Below are 9 crystals of space group R-3c. Their formation energy, density and volume per atom were calculated with MACE-MPA-0. The program was MACE. The mean atomic mass comes from the formula alone. No calculation was needed for it.

```
crystal    formation energy (eV/atom)  density (g/cm³)  volume per atom (Å³)  mean atomic mass (u)
Al5Rh                          -0.338             4.41                 14.93                    40
SrTiO3                         -3.296             4.98                 12.25                    37
Sr3LiSbO6                      -2.544             5.05                 14.57                    44
Ti3O2                          -2.182             5.21                 11.19                    35
CdSeO3                         -0.711             5.21                 15.25                    48
SrZrO3                         -3.398             5.22                 14.44                    45
La2O3                          -3.561             6.07                 17.84                    65
ScBiO3                         -2.444             7.40                 13.55                    60
SrHfO3                         -3.553             7.48                 13.95                    63
```

SrHfO3 has the highest density, with 7.48 g/cm³. Al5Rh has the lowest, with 4.41 g/cm³. Crystals with a higher density mostly have a higher mean atomic mass as well. The tendency does not hold for Ti3O2 and Al5Rh. The density of Ti3O2 is 5.21 g/cm³, that of Al5Rh is 4.41 g/cm³. The mean atomic mass of Ti3O2 is 35 u, that of Al5Rh is 40 u, so it is lower for Ti3O2. Why is Al5Rh less dense than Ti3O2, although its atoms are heavier? Density equals mean atomic mass divided by volume per atom. The volume per atom of Al5Rh is 14.93 Å³, against 11.19 Å³ for Ti3O2. That difference accounts for the lower density. In SrTiO3 4.98 g/cm³, SrZrO3 5.22 g/cm³, SrHfO3 7.48 g/cm³, one element moves down its group. The density increases every time.